I ran PET-OMat-S+D3(BJ) calculations in UPET for 15 crystals of three elements, and the table collects their transverse speed of sound and maximum zone-centre phonon frequency without LO shift.

```
crystal      structure  transverse speed of sound (km/s)  max. phonon at Γ, no LO shift (cm⁻¹)
Si3Sn3N8            C2                              3.73                                   927
Li7VO6              R3                              4.69                                   720
LuTaO4            R-3m                              3.32                                   711
Zn2BeS3           P3m1                              3.23                                   596
Zn3CdO4          P-4m2                              2.25                                   516
Al5Sb2P3         I-4m2                              3.24                                   430
LiZnP     half-Heusler                              4.06                                   397
TiSnS4            Imma                              2.71                                   356
Mg6TeS5             C2                              2.56                                   355
Zn3HgS4           P3m1                              2.29                                   345
AlIn4As5         I-4m2                              2.29                                   341
Ca3BiCl3         Pm-3m                              2.34                                   253
Ga2InSb3          C222                              2.05                                   211
Cd2TeSe            R3m                              1.44                                   175
BiSb3Te6            Pm                              1.52                                   159
```

Where the transverse speed of sound is higher, the maximum zone-centre phonon frequency without LO shift is usually higher too. Mg6TeS5 does not fit the trend. Compared with Zn3CdO4, its transverse speed of sound is higher (2.56 km/s against 2.25 km/s), while its maximum zone-centre phonon frequency without LO shift is lower (355 cm⁻¹ against 516 cm⁻¹).

A further case is LiZnP compared with Zn2BeS3. Its transverse speed of sound is higher (4.06 km/s versus 3.23 km/s), and still the maximum zone-centre phonon frequency without LO shift comes out lower for LiZnP, at 397 cm⁻¹ against 596 cm⁻¹ for Zn2BeS3. Transverse speed of sound ranges from 1.44 km/s for Cd2TeSe up to 4.69 km/s for Li7VO6. Of the entries, 3 contain tellurium. Their mean transverse speed of sound is 1.84 km/s, while the other crystals come to 3.02 km/s.